# Computed lattice parameter a and density for a set of crystals of space group P-4m2 that contain selenium

We calculate the lattice parameter a and density of 17 crystals of space group P-4m2 that contain selenium with PET-OMAD-S, using UPET, and collect the results in the table below.

| crystal | a (Å) | density (g/cm³) |
|---|---|---|
| Ca4Te3Se | 5.42 | 3.6 |
| Pb2TeSe | 4.96 | 6.1 |
| CsKMgSe2 | 4.83 | 3.5 |
| ZrHfSe4 | 4.57 | 7.0 |
| ZrSnSe4 | 4.56 | 5.9 |
| Hg4Te3Se | 4.55 | 7.9 |
| HgSnSe2 | 4.54 | 6.0 |
| ZrTiSe4 | 4.49 | 5.7 |
| Mg4Te3Se | 4.47 | 3.7 |
| HfTiSe4 | 4.47 | 6.8 |
| In3AgSb2Se2 | 4.47 | 5.8 |
| In3CuSb2Se2 | 4.43 | 5.8 |
| In3AuAs2Se2 | 4.30 | 6.4 |
| MgHgSe2 | 4.30 | 5.8 |
| Zn6Te5Se | 4.25 | 5.7 |
| In3CuAs2Se2 | 4.23 | 5.7 |
| ZnCdSe2 | 4.12 | 5.5 |

Of all entries, Ca4Te3Se shows the largest lattice parameter a (5.42 Å) and ZnCdSe2 the smallest (4.12 Å). This set of crystals shows no clear link between density and lattice parameter a.